### Cadmium vacancies in crystals that contain sulfur compared by maximum shift of a host atom and outward shift of the neighbours

The table covers 11 cadmium vacancies in crystals that contain sulfur. For each one it lists the maximum shift of a host atom and outward shift of the neighbours, as calculated in GPAW with PBE.

```json
[
  {"crystal": "Cd5HgTe3S3", "crystal structure": "Pm", "defect": "Cd vacancy (site 2 of 5), cell of 23 atoms", "max. shift of a host atom (Å)": 1.229, "mean outward shift of neighbours (Å)": -0.319},
  {"crystal": "Cd4Hg2Te5S", "crystal structure": "P3m1", "defect": "Cd vacancy (site 4 of 4), cell of 35 atoms", "max. shift of a host atom (Å)": 0.660, "mean outward shift of neighbours (Å)": -0.208},
  {"crystal": "Cd4TeSe2S", "crystal structure": "Pm", "defect": "Cd vacancy (site 3 of 4), cell of 31 atoms", "max. shift of a host atom (Å)": 0.412, "mean outward shift of neighbours (Å)": -0.146},
  {"crystal": "Cd3TeSeS", "crystal structure": "P3m1", "defect": "Cd vacancy (next to 1 S and 3 Te), cell of 23 atoms", "max. shift of a host atom (Å)": 0.318, "mean outward shift of neighbours (Å)": -0.269},
  {"crystal": "MgCd5Se3S3", "crystal structure": "P3m1", "defect": "Cd vacancy (site 5 of 5), cell of 35 atoms", "max. shift of a host atom (Å)": 0.255, "mean outward shift of neighbours (Å)": -0.016},
  {"crystal": "CdZnS2", "crystal structure": "Pm", "defect": "Cd vacancy (site 3 of 3), cell of 23 atoms", "max. shift of a host atom (Å)": 0.192, "mean outward shift of neighbours (Å)": -0.092},
  {"crystal": "Zn3CdSe2S2", "crystal structure": "P3m1", "defect": "Cd vacancy, cell of 31 atoms", "max. shift of a host atom (Å)": 0.174, "mean outward shift of neighbours (Å)": -0.160},
  {"crystal": "ZnCd5Se5S", "crystal structure": "Pm", "defect": "Cd vacancy (site 5 of 5), cell of 23 atoms", "max. shift of a host atom (Å)": 0.174, "mean outward shift of neighbours (Å)": -0.109},
  {"crystal": "Cd2HgSeS2", "crystal structure": "P3m1", "defect": "Cd vacancy (next to 1 S and 3 Se), cell of 23 atoms", "max. shift of a host atom (Å)": 0.167, "mean outward shift of neighbours (Å)": -0.164},
  {"crystal": "CdS", "crystal structure": "wurtzite", "defect": "Cd vacancy, cell of 35 atoms", "max. shift of a host atom (Å)": 0.073, "mean outward shift of neighbours (Å)": -0.025},
  {"crystal": "Lu2CdS4", "crystal structure": "spinel", "defect": "Cd vacancy, cell of 27 atoms", "max. shift of a host atom (Å)": 0.047, "mean outward shift of neighbours (Å)": 0.047}
]
```

If we sort the table by outward shift of the neighbours, the Cd vacancy in Lu2CdS4 comes out on top with 0.047 Å and the Cd vacancy in Cd5HgTe3S3 at the bottom with -0.319 Å. In most cases, going to a crystal with a larger outward shift of the neighbours brings a smaller maximum shift of a host atom. A counterexample is the Cd vacancy in MgCd5Se3S3, which has a larger outward shift of the neighbours than the Cd vacancy in Cd2HgSeS2 (-0.016 Å against -0.164 Å) and still a maximum shift of a host atom that is larger (0.255 Å against 0.167 Å). Among the crystals that contain tellurium, of which there are 4, the outward shift of the neighbours averages -0.235 Å. The rest of the table averages -0.074 Å.